Substitution energy, distance to the site's neighbours and change in volume per atom for germanium-doped crystals that contain antimony, as calculated

Calculations with PET-OMat-S in UPET give the substitution energy, distance to the site's neighbours and change in volume per atom for the 11 germanium-doped crystals that contain antimony in the table below.

```
crystal,crystal structure,defect,substitution energy (eV),mean distance to neighbours (Å),change in volume (%)
MnPtSb,half-Heusler,"Ge-doped, cell of 24 atoms",0.2,2.615,-1.50
AlIn2Sb2As,P3m1,"Ge-doped, +2% biaxial strain in the (0001) plane, cell of 24 atoms",0.5,2.671,-0.68
AlIn2Sb3,I-4m2,"Ge-doped, cell of 30 atoms",0.8,2.763,0.63
Al4GaSbAs4,R3m,"Ge-doped, cell of 30 atoms",1.4,2.453,0.03
Al3Ga2Sb5,R3m,"Ge-doped, cell of 30 atoms",0.5,2.500,-1.40
FeSb3,Im-3,"Ge-doped, cell of 32 atoms",0.5,2.339,-0.67
AlGa2In2Sb5,R3m,"Ge-doped, cell of 40 atoms",0.7,2.773,0.49
Mg4InSb,R-3m,"Ge-doped, cell of 24 atoms",0.1,2.864,-2.60
Al4SbAs2P,R3m,"Ge-doped, cell of 32 atoms",0.4,2.463,-1.60
Ga6In2Sb3As5,P3m1,"Ge-doped, cell of 48 atoms",0.8,2.505,-0.10
AlInSbP,Pmm2,"Ge-doped, cell of 32 atoms",1.0,2.573,0.76
```

The substitution energy is highest for Ge-doped Al4GaSbAs4, at 1.4 eV, and lowest for Ge-doped Mg4InSb, at 0.1 eV. Crystals with a larger change in volume per atom mostly have a higher substitution energy as well. One exception: Ge-doped AlIn2Sb3 has a larger change in volume per atom than Ge-doped Al4GaSbAs4 (0.63 % against 0.03 %), while its substitution energy is lower (0.8 eV against 1.4 eV). Averaged over the 7 crystals that contain aluminium, the substitution energy is 0.8 eV, compared with 0.4 eV for the remaining crystals. Each defect is neutral, and its energy assumes that atoms are exchanged with the pure elements.